### Calculated mean nearest-neighbour distance and density of crystals that contain titanium

Using UPET, PET-OMAD-S+D3(BJ) calculations were carried out for 8 crystals that contain titanium. The table holds their calculated mean nearest-neighbour distance and density. No calculation was needed for the mean atomic mass, which followed from the formula.

```
crystal	mean atomic mass (u)	mean nearest-neighbour distance (Å)	density (g/cm³)
Sc2TiGeO6 (R3)	31	1.99	4.45
Ca2ZrTiO6 (P4/mmm)	32	2.10	4.25
TiZnO3 (R-3)	32	1.89	5.33
Li2La2Ti3O10 (I4/mmm)	35	1.97	5.26
HfTi3O8 (Pmmm)	38	1.95	5.82
BaSrTi2O6 (Pmm2)	42	2.08	5.80
Sr2HfTiO6 (I4/m)	50	2.08	6.70
Hf3TiO8 (I-42m)	59	1.96	9.37
```

- Where the density was higher, the mean atomic mass was usually higher too.
- Sc2TiGeO6 (density 4.45 g/cm³, mean atomic mass 31 u) and Ca2ZrTiO6 (density 4.25 g/cm³, mean atomic mass 32 u) did not fit: the crystal with the higher density had the lower mean atomic mass.
- Despite heavier atoms, Ca2ZrTiO6 fell below Sc2TiGeO6 in density. The larger volume per atom of Ca2ZrTiO6, 12.304 Å³ against 11.439 Å³, explained this, as density is the mean atomic mass over the volume per atom.
- Hf3TiO8 had the highest density, at 9.37 g/cm³, and Ca2ZrTiO6 the lowest, at 4.25 g/cm³.
- The mean density was 7.30 g/cm³ for the 3 crystals that contain hafnium and 5.02 g/cm³ for all other entries.

These calculations did not show whether all of these crystals can be made, and some exist only on paper.